## Computed mean nearest-neighbour distance, minimum direct gap and density for crystals of space group Pmm2 that contain oxygen

For 11 crystals of space group Pmm2 that contain oxygen, the mean nearest-neighbour distance, minimum direct gap and density were calculated with PBE using VASP and are given below. The mean atomic mass is not a calculated result but follows directly from the formula. Because PBE usually yields volumes slightly above the measured ones, the resulting densities are slightly underestimated.

| crystal | mean nearest-neighbour distance (Å) | minimum direct gap (eV) | density (g/cm³) | mean atomic mass (u) |
|---|---|---|---|---|
| Zr2TeO3 | 2.167 | 0.67 | 4.861 | 59.67 |
| W3SeO12 | 1.790 | 0.90 | 6.141 | 51.40 |
| Sr2NbSbO6 | 2.074 | 1.44 | 4.780 | 48.59 |
| KScSn2O6 | 2.097 | 1.47 | 4.931 | 41.75 |
| TaSn2BiO6 | 2.074 | 1.94 | 6.959 | 72.33 |
| Zr2SO3 | 2.102 | 1.99 | 4.287 | 43.75 |
| BaSrTi2O6 | 2.079 | 2.30 | 5.366 | 41.67 |
| LiZr2AlO6 | 1.986 | 2.45 | 3.937 | 31.24 |
| KScTi2O6 | 1.963 | 3.13 | 3.554 | 27.58 |
| SrHf2SnO6 | 2.148 | 3.19 | 7.629 | 65.93 |
| CsLiTa2O6 | 1.984 | 3.47 | 5.095 | 59.77 |

SrHf2SnO6 shows the highest density in the table, 7.629 g/cm³, while KScTi2O6 shows the lowest, 3.554 g/cm³. Crystals with a higher mean atomic mass mostly have a higher density as well. Zr2TeO3 does not follow this tendency: its mean atomic mass is higher than that of BaSrTi2O6 (59.67 u compared with 41.67 u), yet its density is lower (4.861 g/cm³ compared with 5.366 g/cm³). Because its volume per atom of 20.4 Å³ exceeds the 12.9 Å³ of BaSrTi2O6, Zr2TeO3 has the lower density, although its atoms are heavier on average. The mean density is 6.506 g/cm³ for the 3 crystals that contain tin and 4.753 g/cm³ for all others.